### Calculated effective electron mass and volume per atom for crystals that contain sodium

The table lists the effective electron mass and volume per atom of 10 crystals that contain sodium, calculated with PBEsol in VASP.

```
crystal        structure  electron mass (mₑ)  volume per atom (Å³)
NaAgO              P-42m               0.415                18.786
CsNaSn2Cl6        P4/mmm               0.135                32.891
NaLi3AgBr2Cl3       Imm2               0.415                19.947
NaAuC2N2             R-3               0.206                17.101
Na3AgF4            Pm-3m               0.490                13.309
Na4TeSeO6             P3               1.150                14.837
NaLiTe              Pnma               0.198                23.949
NaAgAu2F8           I422               1.777                14.241
NaLi7Se4           P-43m               0.394                18.674
NaLuCo4O8          F-43m               0.894                10.210
```

Of all entries, the volume per atom of CsNaSn2Cl6 was largest (32.891 Å³), and that of NaLuCo4O8 was smallest (10.210 Å³). Crystals with a larger effective electron mass mostly had a smaller volume per atom.

NaLi3AgBr2Cl3 was an exception when compared with NaAuC2N2. Its effective electron mass was larger, 0.415 mₑ against 0.206 mₑ, and yet its volume per atom was larger, 19.947 Å³ against 17.101 Å³. A further case was recorded for Na4TeSeO6 and Na3AgF4: although the effective electron mass of Na4TeSeO6 (1.150 mₑ) was larger than that of Na3AgF4 (0.490 mₑ), the volume per atom of Na4TeSeO6 (14.837 Å³) was larger than that of Na3AgF4 (13.309 Å³).